The table lists the calculated maximum zone-centre phonon frequency without LO shift and minimum direct gap of 9 crystals that contain aluminium, obtained with LDA in VASP 6.6.1.

| crystal | structure | max. phonon at Γ, no LO shift (cm⁻¹) | minimum direct gap (eV) |
|---|---|---|---|
| AlCuO2 | P6_3/mmc | 857.57 | 2.57 |
| AlGa2N3 | P-3m1 | 712.51 | 2.66 |
| LaAlO3 | cubic perovskite | 701.54 | 3.54 |
| ScAlInN3 | P3m1 | 676.73 | 2.14 |
| AlPS4 | P-42c | 582.54 | 2.54 |
| AlS | P6_3/mmc | 499.77 | 2.24 |
| GaAlP2 | Pmc2_1 | 440.10 | 1.47 |
| GaAlSb2 | P3m1 | 321.02 | 0.17 |
| Al2BiSb | R3m | 317.20 | 0.48 |

A higher maximum zone-centre phonon frequency without LO shift tends to go with a larger minimum direct gap. The tendency does not hold for AlCuO2 and LaAlO3: the maximum zone-centre phonon frequency without LO shift of AlCuO2 is higher (857.57 cm⁻¹ against 701.54 cm⁻¹), while its minimum direct gap is smaller (2.57 eV against 3.54 eV).